VASP calculations with mTASK gave the extinction coefficient at 589 nm, band gap and refractive index at 589 nm of the 6 crystals that contain cadmium set out in the table. These runs used structures relaxed previously with r2SCAN.

| crystal | extinction coefficient at 589 nm | band gap (eV) | refractive index at 589 nm |
|---|---|---|---|
| CdHgS2 (P4/mmm) | 0.199 | 0.000 | 2.84 |
| CdSnP2 (P-4m2) | 0.489 | 0.972 | 3.19 |
| CdGeP2 (P-4m2) | 0.316 | 0.620 | 3.02 |
| CdPbP2 (P-4m2) | 1.270 | 0.000 | 2.90 |
| CdSiP2 (P-4m2) | 0.163 | 1.294 | 2.90 |
| CdS (rock salt) | 0.000 | 1.373 | 2.59 |

Refractive index at 589 nm and extinction coefficient at 589 nm broadly go together here: a higher refractive index at 589 nm usually comes with a higher extinction coefficient at 589 nm. CdGeP2 goes against this: its refractive index at 589 nm is higher than that of CdPbP2 (3.02 against 2.90), yet its extinction coefficient at 589 nm is lower (0.316 against 1.270). Of the crystals listed, CdSnP2 has the highest refractive index at 589 nm, at 3.19, whilst CdS has the lowest, at 2.59. In the series CdSiP2 2.90, CdGeP2 3.02, CdSnP2 3.19, CdPbP2 2.90, only one element is swapped for the next one down its group, and the refractive index at 589 nm does not move in one direction all the way.